Below are the minimum direct gaps of 10 crystals of three elements. The values come from PBEsol calculations done in FLEUR MaX-R8.1, not from measurement. The geometries used here come from an earlier relaxation with r2SCAN. Unlike the other columns, the mean atomic mass is simply worked out from the formula.

| crystal | structure | minimum direct gap (eV) | mean atomic mass (u) |
|---|---|---|---|
| AlBP2 | R3m | 1.50 | 24.93 |
| LaAlO3 | Imma | 3.70 | 42.78 |
| Si2PbC3 | P6_3mc | 1.10 | 49.90 |
| SrSnO3 | Pnma | 1.96 | 50.87 |
| AlBiO3 | R-3c | 2.66 | 56.79 |
| Zn4Se3S | P3m1 | 1.28 | 66.31 |
| Cd3SeS2 | Imm2 | 0.71 | 80.05 |
| TiAlAu | half-Heusler | 0.76 | 90.61 |
| LuNiSb | half-Heusler | 1.15 | 118.47 |
| ZrGaAu | half-Heusler | 0.62 | 119.31 |

The minimum direct gap ranges from 0.62 eV for ZrGaAu to 3.70 eV for LaAlO3. In most cases, the crystal with the higher mean atomic mass has the smaller minimum direct gap. Against the tendency, the minimum direct gap of AlBiO3 is larger than that of AlBP2 (2.66 eV against 1.50 eV), even though AlBiO3 has the higher mean atomic mass (56.79 u against 24.93 u). If we take only the 3 crystals that contain oxygen, the mean minimum direct gap is 2.77 eV, compared with 1.02 eV for the remaining ones.